### Calculated band gaps of crystals of space group I-42d

For 9 crystals of space group I-42d, the band gaps were calculated with r2SCAN0 in VASP and are given in the table. Before these calculations, the structures were relaxed with HSE06. The mean atomic mass column is derived from the formula, not from the calculations.

\begin{tabular}{lrr}
\hline
crystal & mean atomic mass (u) & band gap (eV) \\
\hline
GaCuSe2 & 72.8 & 2.2 \\
SnO2 & 50.2 & 5.2 \\
GaCuS2 & 49.3 & 3.1 \\
SiO2 & 20.0 & 8.7 \\
GaAgTe2 & 108.2 & 2.0 \\
InCuTe2 & 108.4 & 1.8 \\
ZnGeP2 & 50.0 & 2.7 \\
AlAgSe2 & 73.2 & 3.3 \\
MgSiAs2 & 50.6 & 2.7 \\
\hline
\end{tabular}

In general, the band gap is smaller where the mean atomic mass is higher. An exception appears when AlAgSe2 is compared with ZnGeP2. With a mean atomic mass of 73.2 u against 50.0 u, AlAgSe2 has the higher mean atomic mass, while its band gap (3.3 eV) is larger than that of ZnGeP2 (2.7 eV).